### Crystals of space group P4/nmm: calculated effective electron mass and lattice parameter a

The table lists the effective electron mass and lattice parameter a of 9 crystals of space group P4/nmm, calculated with r2SCAN+rVV10 in VASP 6.6.1.

| crystal | electron mass (mₑ) | a (Å) |
|---|---|---|
| GeSnO2 | 0.265 | 3.6824 |
| MgSnS2 | 0.591 | 4.8991 |
| CdPbO2 | 0.467 | 4.1128 |
| BiClO | 0.358 | 3.8928 |
| CdSnO2 | 0.455 | 4.0097 |
| SnPbF4 | 0.645 | 4.2764 |
| CdGeO2 | 0.567 | 3.9046 |
| YClO | 0.520 | 3.8839 |
| LaHS | 0.431 | 4.0590 |

For SnPbF4, an effective electron mass of 0.645 mₑ is obtained, the largest in the table. The smallest, 0.265 mₑ, is obtained for GeSnO2. The lattice parameter a and the effective electron mass tend to rise together, with a larger lattice parameter a usually accompanied by a larger effective electron mass. An exception is seen for LaHS and YClO: LaHS has the larger lattice parameter a of the two (4.0590 Å against 3.8839 Å), yet its effective electron mass is smaller (0.431 mₑ against 0.520 mₑ).